# A table of band gap and mean nearest-neighbour distance for crystals that contain zinc

This table summarizes band gap and mean nearest-neighbour distance of 7 crystals that contain zinc, as computed at the PBE level with GPAW. As is common for PBE, the calculated band gaps are usually smaller than measured ones. These results do not establish that every crystal listed can be made, and some are known only from calculations.

| crystal | band gap (eV) | mean nearest-neighbour distance (Å) |
|---|---|---|
| Zn4SnTe4Se (P4mm) | 0.0 | 2.8194 |
| Li2ZnAl (Heusler) | 0.0 | 2.6991 |
| Zn6AlBi (R-3m) | 0.0 | 2.6792 |
| Zn2As3I (C2/c) | 1.0 | 2.5344 |
| Zn8Te5Se2S (Pm) | 0.6 | 2.5203 |
| ScZn2CuSe4 (I-42m) | 1.3 | 2.4814 |
| Mg6ZnCd3O10 (Pm) | 1.8 | 2.1641 |

Among all entries, Zn4SnTe4Se has the largest mean nearest-neighbour distance at 2.8194 Å, while Mg6ZnCd3O10 has the smallest at 2.1641 Å. The data show a tendency for band gap to be smaller where mean nearest-neighbour distance is larger. Compared with Zn8Te5Se2S, Zn2As3I has a larger mean nearest-neighbour distance (2.5344 Å versus 2.5203 Å) and yet a larger band gap (1.0 eV versus 0.6 eV).